### Formation energy and volume per atom of crystals that contain gallium

Calculated with SevenNet-0+D3(BJ) in SevenNet 0.13.0, the formation energy and volume per atom of 10 crystals that contain gallium are summarized in the following table. Mean atomic masses were taken from the formulas and are not results of the calculations.

```json
[
  {"crystal": "Al3GaO6", "structure": "R3", "mean atomic mass (u)": 24.67, "formation energy (eV/atom)": -2.84, "volume per atom (Å³)": 8.900},
  {"crystal": "AlGaO3", "structure": "R3", "mean atomic mass (u)": 28.94, "formation energy (eV/atom)": -2.53, "volume per atom (Å³)": 9.220},
  {"crystal": "InGaZnO4", "structure": "R3m", "mean atomic mass (u)": 44.85, "formation energy (eV/atom)": -1.74, "volume per atom (Å³)": 11.938},
  {"crystal": "Ga2CuAgO4", "structure": "P-6m2", "mean atomic mass (u)": 46.86, "formation energy (eV/atom)": -1.34, "volume per atom (Å³)": 11.657},
  {"crystal": "Al5Ga3N8", "structure": "P1", "mean atomic mass (u)": 28.51, "formation energy (eV/atom)": -1.21, "volume per atom (Å³)": 10.796},
  {"crystal": "GaAlN2", "structure": "Pm", "mean atomic mass (u)": 31.18, "formation energy (eV/atom)": -1.08, "volume per atom (Å³)": 10.958},
  {"crystal": "GaInSeS2", "structure": "Cmc2_1", "mean atomic mass (u)": 65.53, "formation energy (eV/atom)": -0.68, "volume per atom (Å³)": 23.241},
  {"crystal": "AlGaSe3", "structure": "Cm", "mean atomic mass (u)": 66.72, "formation energy (eV/atom)": -0.65, "volume per atom (Å³)": 22.155},
  {"crystal": "Ga7InSe7S", "structure": "P3m1", "mean atomic mass (u)": 74.23, "formation energy (eV/atom)": -0.58, "volume per atom (Å³)": 25.014},
  {"crystal": "AlGaIn2As4", "structure": "R3m", "mean atomic mass (u)": 78.25, "formation energy (eV/atom)": -0.25, "volume per atom (Å³)": 25.544}
]
```

- Across the table, volume per atom and mean atomic mass broadly rise together.
- One departure from this trend involves InGaZnO4 and Ga2CuAgO4: although the volume per atom of InGaZnO4 is larger (11.938 Å³ versus 11.657 Å³), its mean atomic mass, 44.85 u, is lower than that of Ga2CuAgO4, 46.86 u.
- Averaged over the 3 crystals that contain selenium, the volume per atom is 23.470 Å³. The remaining ones average 12.716 Å³.
- At 25.544 Å³, the volume per atom of AlGaIn2As4 is the largest in the table. That of Al3GaO6, 8.900 Å³, is the smallest.